### Band gaps, calculated for crystals of space group C2/m

This table holds calculated band gaps for 11 crystals of space group C2/m. The method was r2SCAN, and the program was VASP 6.6.1. Before these calculations, all structures had been relaxed with PBEsol. Mean atomic mass needs no calculation and is derived from the formula.

```
crystal     band gap (eV)  mean atomic mass (u)
NbAlO4                4.0                    31
NaTlSb2S4             0.5                    75
YSc2Al3N6             1.4                    29
NaTlSb2Se4            0.4                    98
Co3Ni3Pt2             0.0                    93
V2O5                  1.8                    26
GeSn3                 0.0                   107
Si3Ge2                0.7                    46
Ca2CdC3N6             3.4                    26
LiCo2AuO4             1.0                    48
TiNbN2                0.0                    42
```

The 3 crystals that contain oxygen have a mean band gap of 2.3 eV, the others one of 0.8 eV. Mean atomic mass and band gap tend to move in opposite directions in this table. An exception is NaTlSb2S4. Its mean atomic mass, 75 u, is higher than that of TiNbN2, 42 u, but its band gap, 0.5 eV, is larger than the 0.0 eV of TiNbN2.